Calculations with PBE, run in GPAW, provide the band gaps of the 11 crystals that contain scandium listed below. The atomic positions and cell shapes had been optimized beforehand with PBEsol. The mean atomic mass is obtained from the formula, not from the computational results.

```json
[
  {"crystal": "Sc2ZnAuGe2 (Pmm2)", "mean atomic mass (u)": 82.92, "band gap (eV)": 0.000},
  {"crystal": "Y2ScBN4 (P2/m)", "mean atomic mass (u)": 36.20, "band gap (eV)": 0.163},
  {"crystal": "ScAl2N3 (P6_3mc)", "mean atomic mass (u)": 23.49, "band gap (eV)": 3.246},
  {"crystal": "MgSc2GeO6 (P4/mmm)", "mean atomic mass (u)": 28.28, "band gap (eV)": 0.959},
  {"crystal": "ScNbRu2 (Heusler)", "mean atomic mass (u)": 85.00, "band gap (eV)": 0.000},
  {"crystal": "ScInSeS2 (P2/m)", "mean atomic mass (u)": 60.57, "band gap (eV)": 0.000},
  {"crystal": "Sc2Cl3F3 (P-6m2)", "mean atomic mass (u)": 31.66, "band gap (eV)": 2.151},
  {"crystal": "Sc2Al2GaInN6 (C2)", "mean atomic mass (u)": 34.37, "band gap (eV)": 1.816},
  {"crystal": "Y2ScAlO6 (P4/mmm)", "mean atomic mass (u)": 34.57, "band gap (eV)": 2.426},
  {"crystal": "ScTaInC (P-6m2)", "mean atomic mass (u)": 88.18, "band gap (eV)": 0.000},
  {"crystal": "MgScAg2 (Heusler)", "mean atomic mass (u)": 71.25, "band gap (eV)": 0.000}
]
```

Splitting the table into the 3 crystals that contain aluminium and the remainder gives mean band gaps of 2.496 eV and 0.409 eV, respectively. A higher mean atomic mass is usually accompanied by a smaller band gap in this table. Not every pair follows the trend. Y2ScAlO6, whose mean atomic mass is higher than that of MgSc2GeO6 (34.57 u versus 28.28 u), has a band gap of 2.426 eV, which is larger than the 0.959 eV found for MgSc2GeO6. Measured band gaps are usually larger than those obtained with PBE.